For 10 point defects in crystals that contain gallium, the distance to the site's neighbours, density of states near the Fermi level and change in volume per atom were calculated with PBEsol, using the unnamed code. The table collects the results.

| crystal | crystal structure | defect | mean distance to neighbours (Å) | DOS within 0.4 eV of the Fermi level (states/eV per atom) | change in volume (%) |
|---|---|---|---|---|---|
| Ba5Ga5Sn | P-6m2 | Y-doped, cell of 33 atoms | 3.410 | 0.44 | −2.323 |
| GaInTe2 | Pm | 8.33% Cd | 2.989 | 0.37 | −0.333 |
| BaGa2 | P4/nmm | Sn-doped, cell of 24 atoms | 2.870 | 0.32 | 1.521 |
| Ti2GaN | P6_3/mmc | Si-doped, cell of 32 atoms | 2.845 | 0.43 | −0.658 |
| Ga4In2Sb5As | Pm | 10% Sn | 2.712 | 0.12 | −0.332 |
| GaFe3 | P6_3/mmc | Co-doped, cell of 24 atoms | 2.527 | 0.80 | 0.053 |
| MnGaCo2 | Heusler | Ni-doped, cell of 32 atoms | 2.456 | 0.65 | 0.340 |
| Ga5Pd | I4/mcm | Si-doped, cell of 24 atoms | 2.435 | 0.25 | −0.374 |
| MnGa4 | Im-3m | Fe-doped, cell of 30 atoms | 2.431 | 0.37 | −0.807 |
| Ga2Mo2C | P6_3/mmc | 6.25% V | 2.020 | 0.44 | −0.780 |

For these crystals, the change in volume per atom and the distance to the site's neighbours appear unrelated. The largest distance to the site's neighbours belongs to Y-doped Ba5Ga5Sn (3.410 Å), the smallest distance to the site's neighbours to Ga2Mo2C with 6.25% V (2.020 Å).